Crystals of space group R-3m, with computed densities

Calculations with LDA in VASP 6.6.1 were carried out for 7 crystals of space group R-3m, and the resulting densities are tabulated below. The mean atomic mass is not a result of the calculations but follows directly from the chemical formula.

```
crystal   density (g/cm³)  mean atomic mass (u)
Bi2Te3               8.08                   160
Y2Sc3N5              5.24                    38
YScN2                5.40                    40
NbAgN2               7.39                    57
RbLaF4               4.71                    50
SrZrN2               6.14                    52
Mg2Cu3Au             8.30                    73
```

The mean atomic mass and the density are seen to rise together in most cases, so that crystals with a higher mean atomic mass tend to show a higher density. An exception to this is found in Bi2Te3 and Mg2Cu3Au. The mean atomic mass of Bi2Te3 is higher (160 u against 73 u), yet its density is lower, at 8.08 g/cm³ compared with 8.30 g/cm³. The relation used is that density is the mean atomic mass divided by the volume per atom, with the mass in u, the volume in Å³, and a factor of 1.6605 to obtain g/cm³. The highest density in the table is found for Mg2Cu3Au, at 8.30 g/cm³, and the lowest density for RbLaF4, at 4.71 g/cm³.